**Crystals of four elements and their effective electron mass and band gap**

The table that follows gathers 11 crystals of four elements together with their effective electron mass and band gap. The values are not measured but calculated, with TASK as implemented in VASP. The geometries come from an earlier relaxation with r2SCAN.

| crystal | structure | electron mass (mₑ) | band gap (eV) |
|---|---|---|---|
| BaGaBO4 | Pnma | 0.488 | 5.8 |
| GaPbBO4 | Pnma | 0.831 | 4.8 |
| LuYV2O8 | I-4 | 2.945 | 3.4 |
| K2TaNbO6 | Cm | 0.661 | 3.1 |
| LuScC3N6 | Cm | 1.083 | 3.1 |
| Al2GaAg3O6 | C2/m | 0.507 | 2.2 |
| Cu2B2SeS3 | C2 | 0.424 | 2.2 |
| Al2InBiP2 | Cm | 0.371 | 1.5 |
| GaInAg2O4 | P-3m1 | 0.347 | 1.5 |
| Al3GaSb3P | R3m | 0.156 | 1.2 |
| ZnInCuSe3 | Cm | 0.115 | 0.7 |

Of the crystals in the table, LuYV2O8 has the largest effective electron mass, 2.945 mₑ, and ZnInCuSe3 the smallest, 0.115 mₑ. There is a tendency, though not a strict one, for the band gap to increase with the effective electron mass. A counterexample: LuScC3N6 (effective electron mass 1.083 mₑ, band gap 3.1 eV) and BaGaBO4 (effective electron mass 0.488 mₑ, band gap 5.8 eV). The effective electron mass of LuScC3N6 is larger, yet its band gap is smaller.